**Results for crystals that contain hafnium: longitudinal speed of sound and mean nearest-neighbour distance**

We calculated the longitudinal speed of sound and mean nearest-neighbour distance of 10 crystals that contain hafnium. The calculations used PET-OMat-S and were run in UPET.

| crystal | structure | longitudinal speed of sound (km/s) | mean nearest-neighbour distance (Å) |
|---|---|---|---|
| HfV3O8 | Immm | 7.8 | 1.94 |
| HfNbVMoO8 | P2 | 6.2 | 2.01 |
| HfTi2N3 | C2/m | 7.3 | 2.15 |
| HfTi2Nb2C2N3 | Imm2 | 7.6 | 2.19 |
| Hf2NbMo3N6 | P-62m | 7.3 | 2.21 |
| Hf5WMo2N8 | Pm | 6.5 | 2.22 |
| ZrHfN2 | Pmmn | 6.4 | 2.27 |
| HfTi2Te3 | P-62c | 4.6 | 2.83 |
| HfZn2Al | P4/mmm | 4.6 | 2.85 |
| DyZrHf2 | Pmm2 | 3.8 | 3.20 |

The mean nearest-neighbour distance ranges from 1.94 Å for HfV3O8 to 3.20 Å for DyZrHf2. Crystals with a larger mean nearest-neighbour distance mostly have a lower longitudinal speed of sound. Hf2NbMo3N6 and HfNbVMoO8 go against this. Hf2NbMo3N6 has a larger mean nearest-neighbour distance (2.21 Å against 2.01 Å), yet its longitudinal speed of sound is higher (7.3 km/s against 6.2 km/s). Some of these crystals exist only on paper. The calculations do not show whether all of them can be made.